**Elastic constant C11 and Debye temperature of crystals of space group R-3m**

The table lists elastic constant C11 and Debye temperature for 19 crystals of space group R-3m, calculated with PET-OMAD-S in UPET. Not all of these crystals are necessarily possible to make. Calculations like these do not decide this, and some exist only on paper.

```
crystal,C11 (GPa),elastic Debye temperature (K)
AlInBi2,72,153
RbLuTe2,46,159
NaBiSe2,69,207
KLuS2,68,231
TaBiS2,215,235
NaInSe2,81,243
RbTlO2,123,249
KLaS2,64,254
Mg7Te6Se,88,286
Ge2TeS,113,317
CuRhO2,208,334
Nb2WMo2,317,339
ZrHf2TaN4,428,484
GaInN2,321,499
Y2ScInN4,324,565
NaCoO2,312,643
NaScO2,268,656
SiGe3Sn2N8,453,687
B6Sb,359,811
```

The elastic constant C11 is highest for SiGe3Sn2N8, at 453 GPa, and lowest for RbLuTe2, at 46 GPa. In most cases, the Debye temperature increases as the elastic constant C11 does. TaBiS2 departs from this. Its elastic constant C11 is higher than that of Mg7Te6Se (215 GPa against 88 GPa), yet its Debye temperature is lower (235 K against 286 K). For Nb2WMo2 and NaCoO2, the elastic constant C11 is nearly equal (317 GPa, 312 GPa), whereas the Debye temperature is clearly not (339 K, 643 K).